Formation energy, density and volume per atom of crystals of space group C2/m

The table lists the formation energy, density and volume per atom of 13 crystals of space group C2/m, as calculated with PBE in Quantum ESPRESSO. The mean atomic mass given in the table is derived from the formula, not from the calculations.

<table>
<tr><th>crystal</th><th>formation energy (eV/atom)</th><th>density (g/cm³)</th><th>mean atomic mass (u)</th><th>volume per atom (Å³)</th></tr>
<tr><td>Si3GeO8</td><td>-2.3291</td><td>4.66</td><td>23.7</td><td>8.5</td></tr>
<tr><td>Sc2Al3GaN6</td><td>-1.1035</td><td>4.57</td><td>27.1</td><td>9.8</td></tr>
<tr><td>Sr2MgB2O6</td><td>-2.8106</td><td>4.09</td><td>28.8</td><td>11.7</td></tr>
<tr><td>Zr5C2N3</td><td>-1.4706</td><td>6.94</td><td>52.2</td><td>12.5</td></tr>
<tr><td>Zr5HfN6</td><td>-1.7628</td><td>8.25</td><td>59.9</td><td>12.1</td></tr>
<tr><td>NiCu6</td><td>0.0069</td><td>8.91</td><td>62.9</td><td>11.7</td></tr>
<tr><td>Ta2O5</td><td>-2.7509</td><td>5.69</td><td>63.1</td><td>18.4</td></tr>
<tr><td>Ta2S5</td><td>-0.6971</td><td>3.99</td><td>74.6</td><td>31.1</td></tr>
<tr><td>TaMoC2</td><td>-0.2818</td><td>11.51</td><td>75.2</td><td>10.9</td></tr>
<tr><td>Y2AlGe2Sn</td><td>-0.5874</td><td>5.83</td><td>78.1</td><td>22.2</td></tr>
<tr><td>HfTaC2</td><td>-0.8506</td><td>13.45</td><td>95.9</td><td>11.8</td></tr>
<tr><td>Cd4Te2SeS</td><td>-0.3539</td><td>6.72</td><td>102.0</td><td>25.2</td></tr>
<tr><td>Sn6Te3Se2S</td><td>-0.3459</td><td>6.00</td><td>107.1</td><td>29.6</td></tr>
</table>

The mean atomic mass is mostly higher where the volume per atom is larger. This tendency is not followed by Zr5C2N3 and TaMoC2. Although Zr5C2N3 has the larger volume per atom (12.5 Å³ against 10.9 Å³), its mean atomic mass is lower (52.2 u against 75.2 u). Among the crystals listed, Ta2S5 has the largest volume per atom, at 31.1 Å³, and Si3GeO8 the smallest, at 8.5 Å³.